### Summary of mean nearest-neighbour distance, electron affinity and band gap for films that contain magnesium

The following table gives mean nearest-neighbour distance, electron affinity and band gap for 17 films that contain magnesium. These are calculated values, obtained with VASP 6.6.1 at the PBEsol level.

| crystal | crystal structure | film | mean nearest-neighbour distance (Å) | electron affinity (eV) | band gap (eV) |
|---|---|---|---|---|---|
| MgSiN2(11-20) | R3m | 9.2 Å | 1.770 | 3.17 | 1.6 |
| MgZnTe2(11-20) | R3m | 6.6 Å | 2.635 | 3.64 | 1.8 |
| MgZn3S4(100) | Pmn2_1 | 9.6 Å | 2.296 | 3.39 | 2.7 |
| MgScGaO4(11-20) | R3m | 6.6 Å | 1.924 | 2.68 | 3.2 |
| MgCd2Se3(100) | I-4m2 | 6.4 Å | 2.569 | 3.98 | 1.8 |
| Mg2ZnCdO4(110) | P4mm | 6.6 Å | 2.100 | 3.56 | 1.3 |
| MgZnHgS3(11-20) | P3m1 | 7.9 Å | 2.356 | 4.20 | 1.9 |
| MgSnO2(010) | P2_1/m | 7.1 Å | 2.023 | 2.91 | 1.7 |
| Mg3Se2S(10-10) | P-3m1 | 6.6 Å | 2.440 | 3.45 | 0.8 |
| Mg2Pt3O8(0001) | R-3m | 4.8 Å | 1.942 | 2.78 | 1.6 |
| MgHf2O5(001) | Cmcm | 15.5 Å | 1.972 | 1.75 | 3.7 |
| MgCdSe2(110) | I-42d | 6.4 Å | 2.540 | 3.82 | 2.1 |
| SrMgSe2(110) | P4/mmm | 14.8 Å | 2.816 | 3.47 | 1.0 |
| MgCd2Te3(010) | Imm2 | 20.6 Å | 2.781 | 4.07 | 1.5 |
| MgZnSe2(11-20) | R3m | 8.2 Å | 2.434 | 3.72 | 2.3 |
| Mg6SiGe2(001) | Immm | 20.2 Å | 2.729 | 3.75 | 0.2 |
| Mg2ZnS3(11-20) | P-3m1 | 3.6 Å | 2.308 | 3.53 | 2.0 |

On the whole, crystals with a larger electron affinity also have a larger mean nearest-neighbour distance. This does not hold for every pair. MgZnHgS3(11-20) has the larger electron affinity (4.20 eV against 3.47 eV for SrMgSe2(110)), yet its mean nearest-neighbour distance is smaller: 2.356 Å against 2.816 Å.

For the 5 entries that contain oxygen, the mean electron affinity is 2.74 eV. The remaining entries have a mean of 3.68 eV. MgZnHgS3(11-20) shows the largest electron affinity in the table, at 4.20 eV, whilst MgHf2O5(001) shows the smallest, at 1.75 eV.